### Crystals of space group P-3m1 that contain copper: band gap and lattice parameter a

Calculations with LDA, performed in CP2K 2026.2, yield the band gap and lattice parameter a of the 10 crystals of space group P-3m1 that contain copper listed below. The column of mean atomic masses does not derive from the calculations. It follows from the composition given by the formula. Whether each of these crystals can be synthesized is not decided by such calculations, and some are known only as computed structures.

```
crystal     band gap (eV)  a (Å)  mean atomic mass (u)
Al2Cu               0.000   2.82                 39.17
AlGaCu2O4           1.391   2.88                 35.97
ScAlCu2O4           1.909   2.99                 32.88
Ga3InCu4O8          0.536   3.03                 44.14
AlInCu2O4           0.636   3.04                 41.61
ScGaCu2O4           1.059   3.06                 38.22
GaInCu2O4           0.437   3.12                 46.95
ZrCu2P2             0.000   3.75                 56.05
NiCuSb2             0.000   4.03                 91.44
InCuI4              0.000   4.06                114.33
```

Crystals with a higher mean atomic mass tend to have a smaller band gap. Of GaInCu2O4 and Al2Cu, it is GaInCu2O4 that has the higher mean atomic mass (46.95 u, against 39.17 u for Al2Cu). Its band gap, however, is larger: 0.437 eV against 0.000 eV. Averaged over the 6 crystals that contain oxygen, the band gap is 0.995 eV, compared with 0.000 eV for the others.